C-axis product of resistivity and mean free path, c-axis Drude plasma energy and lattice parameter a across crystals with the hcp structure

We now look at 12 crystals with the hcp structure. Their c-axis product of resistivity and mean free path, c-axis Drude plasma energy and lattice parameter a, as given below, come from PBE calculations carried out in GPAW 26.7.0.

```
crystal  c-axis product of resistivity and mean free path (×10⁻¹⁶ Ω m²)  c-axis Drude plasma energy (eV)  a (Å)
Sr                                                                18.63                            3.004   4.26
Na                                                                14.09                            5.993   3.74
Tl                                                                 9.08                            8.159   3.61
Lu                                                                 6.11                            5.124   3.50
Sc                                                                 5.23                            4.854   3.32
Zr                                                                10.30                            4.277   3.22
Hf                                                                11.88                            4.255   3.21
Mg                                                                 8.91                            8.060   3.21
Ag                                                                 9.09                            8.846   2.94
Os                                                                 4.37                            9.302   2.75
Ir                                                                 2.73                           10.395   2.74
Ru                                                                 3.83                            9.300   2.72
```

For the lattice parameter a, the two extremes are Sr, at 4.26 Å, and Ru, at 2.72 Å. There is a general tendency for the c-axis product of resistivity and mean free path to be larger in crystals whose lattice parameter a is larger. Compare Sc with Ag. Although the lattice parameter a of Sc (3.32 Å) is larger than that of Ag (2.94 Å), the c-axis product of resistivity and mean free path of Sc (5.23 ×10⁻¹⁶ Ω m²) is smaller than that of Ag (9.09 ×10⁻¹⁶ Ω m²). A similar case involves Lu and Hf. Comparing the two, Lu has the larger lattice parameter a at 3.50 Å, whereas Hf has 3.21 Å. Even so, the c-axis product of resistivity and mean free path of Lu is smaller than that of Hf, 6.11 ×10⁻¹⁶ Ω m² against 11.88 ×10⁻¹⁶ Ω m².